Crystals that contain scandium: mean nearest-neighbour distance and formation energy

The table below gives the mean nearest-neighbour distance and formation energy of 8 crystals that contain scandium, as calculated with PBE in CP2K. It should be understood that the mean atomic mass follows from the formula and is not a calculated result.

```
crystal,structure,mean nearest-neighbour distance (Å),mean atomic mass (u),formation energy (eV/atom)
MgSc,R-3m,3.24,35,0.0186
CaSc2Sn2,P4mm,2.93,73,-0.2817
Sc3ZrHf2FeTe2,Amm2,2.82,99,-0.5679
Sc4Te2Se,R-3m,2.85,73,-1.0621
YSc4AlIn2N8,Pm,2.22,40,-1.2079
YSc2InN4,P4mm,2.24,44,-1.2646
YScN2,R-3m,2.34,40,-1.8436
ScGaO3,R3c,1.98,33,-2.6260
```

The largest mean nearest-neighbour distance in the table belongs to MgSc (3.24 Å). The smallest is that of ScGaO3 (1.98 Å). In general, a larger mean nearest-neighbour distance is accompanied by a higher formation energy, though the relation is not strict. An exception is found in YScN2 and YSc4AlIn2N8. The mean nearest-neighbour distance of YScN2 is larger (2.34 Å against 2.22 Å), but its formation energy, at −1.8436 eV/atom, is lower than that of YSc4AlIn2N8, at −1.2079 eV/atom.